**Data on crystals of space group R-3m: elastic constant C11 and Young's modulus**

Listed here are 10 crystals of space group R-3m together with their elastic constant C11 and Young's modulus, which were computed with LDA using CP2K 2026.2.

<table>
<tr><th>crystal</th><th>C11 (GPa)</th><th>Young's modulus (GPa)</th></tr>
<tr><td>Si3Ge</td><td>184</td><td>154</td></tr>
<tr><td>Si3C</td><td>265</td><td>138</td></tr>
<tr><td>Ge2TeS</td><td>130</td><td>120</td></tr>
<tr><td>As</td><td>166</td><td>113</td></tr>
<tr><td>CaGe2</td><td>112</td><td>93</td></tr>
<tr><td>Pb2TeS</td><td>99</td><td>83</td></tr>
<tr><td>Sb2S3</td><td>115</td><td>79</td></tr>
<tr><td>SiSn</td><td>90</td><td>75</td></tr>
<tr><td>MnBi2Te2Se2</td><td>90</td><td>67</td></tr>
<tr><td>GeBi2I2</td><td>68</td><td>41</td></tr>
</table>

The elastic constant C11 and the Young's modulus tend to rise together: where the elastic constant C11 is higher, the Young's modulus is mostly higher too. The tendency does not hold for every pair. Si3C has the higher elastic constant C11 (265 GPa against 184 GPa for Si3Ge), yet its Young's modulus of 138 GPa is lower than that of Si3Ge, at 154 GPa. Of all the crystals in the table, Si3Ge shows the highest Young's modulus (154 GPa) and GeBi2I2 the lowest (41 GPa).